We calculated the surface energy and mean nearest-neighbour distance of 12 films that contain rhenium with r2SCAN, using VASP, and collect the values below.

| crystal | crystal structure | film | surface energy (J/m²) | mean nearest-neighbour distance (Å) |
|---|---|---|---|---|
| ReW2(001) | Fmmm | 19.9 Å | 3.56 | 2.683 |
| RuRe3(100) | Imm2 | 6.8 Å | 3.50 | 2.570 |
| ReW3(010) | Immm | 6.6 Å | 3.38 | 2.671 |
| HfReSi(10-10) | P-62m | 12.0 Å | 3.01 | 2.558 |
| AlRe2B2(110) | Cmmm | 8.8 Å | 3.01 | 2.091 |
| MgReN2(11-20) | P6_3/mmc | 7.2 Å | 1.37 | 2.043 |
| ReTe2(001) | Pa-3 | 13.1 Å | 0.63 | 2.640 |
| ReTeS(001) | F-43m | 15.0 Å | 0.58 | 2.475 |
| ReMoTe2S2(110) | Imm2 | 10.0 Å | 0.45 | 2.465 |
| AgReO4(001) | I4_1/a | 11.6 Å | 0.28 | 1.874 |
| NaReO4(001) | I4_1/a | 5.8 Å | 0.23 | 1.856 |
| CsReO4(001) | I4_1/amd | 11.0 Å | 0.15 | 1.965 |

Of all entries, ReW2(001) has the largest mean nearest-neighbour distance, 2.683 Å, and NaReO4(001) the smallest, 1.856 Å. Crystals with a higher surface energy mostly have a larger mean nearest-neighbour distance as well. An exception appears between AlRe2B2(110) (surface energy 3.01 J/m², mean nearest-neighbour distance 2.091 Å) and ReTe2(001) (surface energy 0.63 J/m², mean nearest-neighbour distance 2.640 Å). The surface energy is higher for AlRe2B2(110), but its mean nearest-neighbour distance is smaller.